## Tabulated minimum direct gaps of crystals that contain oxygen

The table below lists the minimum direct gaps of 13 crystals that contain oxygen, calculated with LDA in FLEUR. The crystal structures used in these calculations had previously been relaxed with PBEsol. The mean atomic mass follows from the chemical formula, so it does not depend on the calculations.

| crystal | structure | minimum direct gap (eV) | mean atomic mass (u) |
|---|---|---|---|
| BaGeO3 | P6_3/mmc | 3.63 | 51.6 |
| BaTiO3 | P4mm | 2.18 | 46.6 |
| BaPbO3 | Imma | 0.25 | 78.5 |
| SrLaAlO4 | I4mm | 3.19 | 45.4 |
| GaInO3 | R32 | 1.78 | 46.5 |
| LiTaO3 | P4/mbm | 2.64 | 47.2 |
| ScAuO2 | P6_3/mmc | 1.87 | 68.5 |
| GeO2 | P3_221 | 3.34 | 34.9 |
| KLiNb2O6 | R3 | 2.73 | 32.8 |
| LiAsO3 | R-3 | 3.79 | 26.0 |
| Ba2PbO4 | I4/mmm | 1.76 | 78.0 |
| GaIn3O6 | R3 | 1.41 | 51.0 |
| ZrTiO4 | Cmmm | 2.20 | 33.8 |

For most pairs of crystals, the one with the larger minimum direct gap has the lower mean atomic mass. The trend does not hold for BaGeO3 and ZrTiO4. Although the minimum direct gap of BaGeO3 is larger, at 3.63 eV compared with 2.20 eV, its mean atomic mass is higher: 51.6 u against 33.8 u. With 3.79 eV, the minimum direct gap of LiAsO3 is the largest in the table. That of BaPbO3, 0.25 eV, is the smallest. A mean minimum direct gap of 3.05 eV is found for the 3 crystals that contain lithium, compared with 2.16 eV for the rest.